The table below lists the minimum direct gap and effective electron mass of 9 crystals that contain fluorine, as calculated with WC in SIESTA. Unlike the other columns, the mean atomic mass comes from the formula of each crystal rather than from the calculations.

| crystal | structure | minimum direct gap (eV) | mean atomic mass (u) | electron mass (mₑ) |
|---|---|---|---|---|
| CaF2 | fluorite | 7.5 | 26 | 0.541 |
| GaH3NF3 | Aem2 | 5.4 | 18 | 0.556 |
| CaHfO2F2 | R3m | 4.5 | 48 | 1.610 |
| SrCdF4 | P4/mmm | 4.2 | 46 | 0.488 |
| CdF2 | fluorite | 3.5 | 50 | 0.375 |
| HfPbO2F2 | R3m | 3.5 | 76 | 0.463 |
| Ga4P3F3 | Cm | 1.9 | 43 | 0.162 |
| CaMgNF | I-4m2 | 0.9 | 24 | 0.247 |
| Ga4As3F3 | Cm | 0.7 | 56 | 0.066 |

Of the crystals in the table, CaHfO2F2 has the largest effective electron mass, at 1.610 mₑ, and Ga4As3F3 the smallest effective electron mass, at 0.066 mₑ. For most pairs of crystals in the table, the one whose minimum direct gap is larger also has the larger effective electron mass. The comparison between CaF2 and CaHfO2F2 departs from this pattern, since CaF2 has the larger minimum direct gap, 7.5 eV against 4.5 eV, while its effective electron mass is smaller, 0.541 mₑ against 1.610 mₑ.